# Calculated maximum zone-centre phonon frequency without LO shift, minimum optical phonon frequency and effective electron mass of crystals of space group P-42_1m

Listed below are 10 crystals of space group P-42_1m and their maximum zone-centre phonon frequency without LO shift, minimum optical phonon frequency and effective electron mass, each computed in VASP 6.6.1 with PBE.

```
crystal  max. phonon at Γ, no LO shift (cm⁻¹)  min. optical phonon at Γ (cm⁻¹)  electron mass (mₑ)
HfSnO4                                    748                             99.1                0.38
GeSnO4                                    752                            122.6                0.17
ZrGeO4                                    765                             82.5                0.55
TiGeO4                                    773                             20.2                1.45
HfGeO4                                    787                             94.9                0.40
SnSiO4                                    816                            152.5                0.26
TiSiO4                                    834                            −58.5                2.16
SiGeO4                                    847                            189.7                0.33
HfSiO4                                    849                             92.5                1.61
HgWTeO6                                   947                             34.9                0.87
```

The minimum optical phonon frequencies roughly run against the effective electron masses, with the lower minimum optical phonon frequencies found mostly among the crystals of larger effective electron mass. This does not hold for SiGeO4 compared with GeSnO4. With a larger effective electron mass, 0.33 mₑ versus 0.17 mₑ, SiGeO4 nonetheless has a higher minimum optical phonon frequency, 189.7 cm⁻¹ versus 122.6 cm⁻¹. HfSiO4 and HgWTeO6 likewise depart from the tendency. The effective electron mass of HfSiO4 is larger (1.61 mₑ versus 0.87 mₑ), but its minimum optical phonon frequency of 92.5 cm⁻¹ is higher than the 34.9 cm⁻¹ obtained for HgWTeO6. Separating the 3 crystals that contain tin from the others gives mean effective electron masses of 0.27 mₑ and 1.05 mₑ, respectively. A negative entry in the phonon frequency table is to be read as an imaginary frequency, which shows that the structure is unstable in this form.